## Calculated Young's modulus and formation energy of crystals that contain titanium

The table below contains 14 crystals that contain titanium, together with their Young's modulus and formation energy as calculated in UPET with PET-OMAD-S. The mean atomic masses are obtained from the formulas, not from the calculations.

\begin{tabular}{lrrrr}
\hline
crystal & structure & Young's modulus (GPa) & mean atomic mass (u) & formation energy (eV/atom) \\
\hline
Zr2Hf2TiN5 & I4mm & 361 & 65.7 & -1.93 \\
Mg3TiB8 & P6/mmm & 350 & 17.3 & -0.34 \\
TiSi3C4 & Amm2 & 268 & 22.5 & -0.12 \\
TiAlGa & I4\_1md & 163 & 48.2 & -0.48 \\
ZrTiTaSi6 & P2 & 241 & 54.3 & -0.61 \\
ZrTi2N3 & Immm & 356 & 38.2 & -1.92 \\
TiTa2W & C2/c & 85 & 148.4 & 0.01 \\
TiCu & CsCl type & 57 & 55.7 & -0.04 \\
Ti3Au & Cu3Au type & 60 & 85.1 & -0.28 \\
TiAlRu2 & Heusler & 250 & 69.2 & -0.77 \\
Ti2AlW & P4\_2/mmc & 165 & 76.6 & -0.17 \\
Ti3NbN4 & Cmmm & 375 & 36.6 & -1.77 \\
TiMoSeS & P3m1 & 253 & 63.7 & -0.86 \\
TiWSi2 & P-6m2 & 191 & 72.0 & -0.35 \\
\hline
\end{tabular}

The table shows a tendency for the formation energy to be lower in crystals whose Young's modulus is higher. An exception is found in TiSi3C4 and TiAlGa: although the Young's modulus of TiSi3C4 is higher (268 GPa against 163 GPa), its formation energy is higher than that of TiAlGa (-0.12 eV/atom against -0.48 eV/atom). The tendency is also not followed by Mg3TiB8 relative to ZrTiTaSi6. At 350 GPa, the Young's modulus of Mg3TiB8 is higher than that of ZrTiTaSi6 (241 GPa), whereas the formation energy of Mg3TiB8, at -0.34 eV/atom, is higher than that of ZrTiTaSi6, at -0.61 eV/atom. Although the Young's modulus of Mg3TiB8 (350 GPa) is close to that of ZrTi2N3 (356 GPa), their formation energy differs clearly: -0.34 eV/atom against -1.92 eV/atom.